## Computed work function and mean nearest-neighbour distance across single layers that contain selenium

I run PBEsol calculations in GPAW for 9 single layers that contain selenium, and the table shows the resulting work function and mean nearest-neighbour distance.

| crystal | work function (eV) | mean nearest-neighbour distance (Å) |
|---|---|---|
| NbSeS | 5.84 | 2.50 |
| InBiTeSe2 | 5.79 | 2.83 |
| NbW3Se4S4 | 5.55 | 2.44 |
| Zr3TiSe8 | 5.33 | 2.61 |
| ZrHfTi2TeSe7 | 5.23 | 2.59 |
| Nb2SnSe6 | 5.19 | 2.62 |
| Zr2TiWSe8 | 5.05 | 2.57 |
| ZrHfTeSe2S | 4.99 | 2.63 |
| HfWSe4 | 4.85 | 2.57 |

The mean nearest-neighbour distance ranges from 2.44 Å for NbW3Se4S4 up to 2.83 Å for InBiTeSe2. In this table, the mean nearest-neighbour distance does not follow the work function in any clear way.